Band gap, minimum optical phonon frequency and maximum zone-centre phonon frequency without LO shift of crystals of two elements

We ran r2SCAN+D3(BJ) calculations in VASP for 12 crystals of two elements. The table shows the resulting band gap, minimum optical phonon frequency and maximum zone-centre phonon frequency without LO shift. The mean atomic mass is not a calculated result. It follows from the formula.

| crystal | mean atomic mass (u) | band gap (eV) | min. optical phonon at Γ (cm⁻¹) | max. phonon at Γ, no LO shift (cm⁻¹) |
|---|---|---|---|---|
| SnS2 (P6_3/mmc) | 60.94 | 0.5 | -117 | 372.76 |
| In2Te3 (R-3m) | 122.49 | 0.0 | -39 | 154.99 |
| InTe (P6_3/mmc) | 121.21 | 0.7 | 15 | 207.10 |
| WS2 (P6_3/mmc) | 82.65 | 1.1 | 26 | 443.59 |
| SnSb7 (R3m) | 121.38 | 0.0 | 45 | 149.23 |
| Cs2O (R-3m) | 93.94 | 1.5 | 54 | 279.78 |
| SiTe2 (CdI2 type) | 94.43 | 0.0 | 83 | 333.38 |
| NbTe2 (R3m) | 116.04 | 0.0 | 101 | 239.48 |
| PtTe2 (CdI2 type) | 150.09 | 0.0 | 106 | 171.05 |
| BeS (P-3m1) | 20.54 | 4.0 | 171 | 593.00 |
| SnS2 (CdI2 type) | 60.94 | 1.8 | 209 | 345.22 |
| GeO2 (CdI2 type) | 34.88 | 3.9 | 435 | 622.82 |

In this table, the band gap tends to drop as the mean atomic mass rises. An example against the trend: Cs2O has a mean atomic mass of 93.94 u, SnS2 (P6_3/mmc) one of 60.94 u. The band gap of Cs2O is 1.5 eV, which is larger than 0.5 eV for SnS2 (P6_3/mmc). The 5 crystals that contain tellurium have a mean band gap of 0.1 eV. The others average 1.8 eV. A negative frequency in the table below is an imaginary one. Its presence tells us the structure cannot stay in this form.